Properties of crystals of space group I-4m2 that contain germanium: density and volume per atom

Listed here are 8 crystals of space group I-4m2 that contain germanium with their density and volume per atom. The values were calculated with PBE, using CP2K 2026.2. Unlike the other columns, the mean atomic mass comes from the formula rather than from the calculations.

| crystal | mean atomic mass (u) | density (g/cm³) | volume per atom (Å³) |
|---|---|---|---|
| GeBi2Te4 | 143 | 6.9 | 34.7 |
| Sc2GeTe4 | 96 | 5.4 | 29.5 |
| Si4Ge5Pb | 68 | 4.7 | 24.0 |
| SiGe5 | 65 | 4.6 | 23.4 |
| ZrSi4Ge5 | 57 | 4.0 | 23.5 |
| ScGaGeS4 | 45 | 3.7 | 20.0 |
| Sc2GeS4 | 42 | 3.3 | 20.8 |
| Si3GeC2 | 30 | 3.7 | 13.4 |

As a rule, though not without exceptions, the crystals whose volume per atom is larger also have the higher mean atomic mass. Compared with SiGe5, ZrSi4Ge5 has the larger volume per atom (23.5 Å³ against 23.4 Å³) and yet the lower mean atomic mass (57 u against 65 u).